**Mean nearest-neighbour distance, work function and surface energy of films that contain lead**

For 13 films that contain lead, the table gives the mean nearest-neighbour distance, work function and surface energy as calculated with r2SCAN in the unnamed plane-wave code.

```
crystal	crystal structure	film	mean nearest-neighbour distance (Å)	work function (eV)	surface energy (J/m²)
MoPb2(0001)	P6_222	15.1 Å	2.8732	4.118	0.6
PbTe(11-20)	NiAs type	6.7 Å	3.1821	4.458	0.4
RhPb(10-10)	P6/mmm	6.5 Å	2.7280	4.041	1.2
Au2PbP2(110)	Cmcm	12.7 Å	2.4040	4.594	0.4
SiSn2Pb(010)	P2_1/m	8.9 Å	2.6682	4.577	0.7
ThPb(11-20)	R-3m	5.2 Å	3.3271	3.237	0.9
Si3Ge6SnPb2(10-10)	P31m	6.2 Å	2.4422	4.106	0.6
YPb3(111)	Cu3Au type	8.5 Å	3.2879	3.796	0.4
MgPb(10-10)	R-3m	9.3 Å	2.9935	3.747	0.5
La3Pb7(010)	Cmmm	13.0 Å	3.3734	3.247	0.7
PbBi(110)	P4/mmm	12.5 Å	3.3956	3.911	0.3
SnPb2Se3(100)	Immm	10.7 Å	2.9047	4.123	0.4
Si9Pb(11-20)	R3m	7.9 Å	2.3576	4.692	1.3
```

Crystals with a larger mean nearest-neighbour distance mostly have a smaller work function. PbTe(11-20) and RhPb(10-10) are an exception. With 3.1821 Å against 2.7280 Å, PbTe(11-20) has the larger mean nearest-neighbour distance, yet its work function of 4.458 eV is larger than the 4.041 eV of RhPb(10-10). Si9Pb(11-20) tops the table in work function with 4.692 eV, while ThPb(11-20) is at the bottom with 3.237 eV.